This table holds 14 crystals of two elements. Each row gives the mean nearest-neighbour distance and formation energy, calculated with PBE in GPAW 26.7.0.

```
crystal	structure	mean nearest-neighbour distance (Å)	formation energy (eV/atom)
GaPb	R-3m	3.25	0.085
InAg	CsCl type	3.03	0.038
Sb3Te4	P6_3/m	3.03	0.044
Mg5Al3	Amm2	3.00	0.012
LuGa3	Cu3Au type	2.98	-0.485
NbAs	I4_1md	2.63	-0.695
TiSi2	Fddd	2.54	-0.552
Ni2Cu3	C2/m	2.52	0.029
AlCo3	Immm	2.46	-0.199
Ge3C	P-3m1	2.16	0.571
WC	zinc blende	2.03	0.467
WO3	P4/ncc	1.83	-2.157
Ge2B13	R-3m	1.81	0.342
GeO2	P3_221	1.78	-1.564
```

The mean nearest-neighbour distance of GaPb is 3.25 Å. This is the largest value here. The smallest value belongs to GeO2, at 1.78 Å. Compare the mean nearest-neighbour distance with the formation energy. No clear trend links them in this set.